Below are the gap between filled and empty levels and defect formation energy of 7 point defects in crystals that contain aluminium, each obtained from an rVV10 calculation in the unnamed plane-wave code.

\begin{tabular}{lrrrr}
\hline
crystal & crystal structure & defect & gap between filled and empty levels (eV) & defect formation energy (eV) \\
\hline
Al4TeSeS2 & P3m1 & S-on-Te antisite, cell of 72 atoms & 0.90 & -1.868 \\
AlGa2Te3 & C2/m & Xe interstitial, cell of 37 atoms & 0.28 & 3.361 \\
AlGe2SbTe5 & P3m1 & Li interstitial, cell of 37 atoms & 0.00 & -0.861 \\
Al3Ga5Se4S4 & P3m1 & S vacancy (site 2 of 4), cell of 47 atoms & 0.51 & 3.147 \\
AlGa7Se5S3 & P3m1 & S vacancy (site 2 of 3), cell of 47 atoms & 0.30 & 3.148 \\
AlB5N6 & Cm & N vacancy (site 1 of 6), cell of 35 atoms & 0.53 & 6.707 \\
Li3AlGa2Se3S3 & Cm & Li vacancy (site 2 of 2), cell of 35 atoms & 0.00 & 2.472 \\
\hline
\end{tabular}

The N vacancy in AlB5N6 has the highest defect formation energy in the table (6.707 eV), and the S-on-Te antisite in Al4TeSeS2 has the lowest defect formation energy (−1.868 eV). Across these crystals, the defect formation energy does not follow the gap between filled and empty levels in any clear way.